The following table contains calculated values of gap between filled and empty levels and maximum atomic spin moment for 8 point defects in crystals that contain oxygen. The calculations were carried out in Quantum ESPRESSO 7.5 with PBE+D3. The structures were not relaxed in these calculations. They had already been relaxed with PBEsol.

| crystal | crystal structure | defect | gap between filled and empty levels (eV) | max. spin moment of an atom (μB) |
|---|---|---|---|---|
| CaSO4 | Cmcm | S vacancy, cell of 35 atoms | 1.5 | 1.3 |
| SnO2 | P4_2/mnm | F interstitial, cell of 25 atoms | 0.6 | 0.3 |
| Al3NO3 | R-3m | N vacancy, cell of 55 atoms | 0.4 | 0.1 |
| SiO2 | P3_121 | 16.7% Sb | 0.3 | 0.2 |
| Si2N2O | Cmc2_1 | Si vacancy, cell of 29 atoms | 0.2 | 0.6 |
| Al2O3 | R-3 | 6.25% Ge | 0.1 | 0.2 |
| Sn3PbO8 | Cmmm | Sn vacancy (site 1 of 2), cell of 23 atoms | 0.0 | 0.6 |
| MgZnAl4O8 | F-43m | Al vacancy, cell of 27 atoms | 0.0 | 0.4 |

For the S vacancy in CaSO4, the maximum atomic spin moment is largest in the table, at 1.3 μB. For the N vacancy in Al3NO3, it is smallest, at 0.1 μB. No clear relation between maximum atomic spin moment and gap between filled and empty levels can be seen in this table. When the mean maximum atomic spin moment is taken separately, 0.2 μB is obtained for the 3 crystals that contain aluminium and 0.6 μB for the others.